### Table of shear modulus and elastic constant C33 for crystals that contain lithium

Here we compare 11 crystals that contain lithium. For each one the table gives the shear modulus and elastic constant C33. The values come from SevenNet-l3i5 calculations in SevenNet 0.13.0.

| crystal | shear modulus (GPa) | C33 (GPa) |
|---|---|---|
| LiCuBr2 (P4/mmm) | 11.3 | 40 |
| NaLiSe2 (P6_3/mmc) | 4.4 | 47 |
| LiOsO3 (R-3c) | 71.9 | 190 |
| LiCuCl2 (P4/mmm) | 13.7 | 59 |
| Li16Sb2N8O (R-3) | 59.5 | 121 |
| NaLiAl2S4 (P3m1) | 14.2 | 55 |
| LiDy4Cd2Fe (R-3m) | 11.0 | 76 |
| LiInTe2 (R-3m) | 12.8 | 47 |
| Li2NbVS6 (R-3) | 30.4 | 111 |
| LiSiBSe4 (I-4) | 17.4 | 47 |
| Li2LuInO4 (I-4m2) | 44.7 | 70 |

LiOsO3 has the highest shear modulus in the table, at 71.9 GPa. NaLiSe2 has the lowest, at 4.4 GPa. The elastic constant C33 and the shear modulus tend to rise together. A higher elastic constant C33 usually goes with a higher shear modulus. An exception is LiDy4Cd2Fe against LiSiBSe4: LiDy4Cd2Fe has the higher elastic constant C33 of the two (76 GPa against 47 GPa), yet its shear modulus of 11.0 GPa is lower than that of LiSiBSe4 (17.4 GPa). The 3 crystals that contain oxygen have a mean shear modulus of 58.7 GPa. The others have a mean of 14.4 GPa.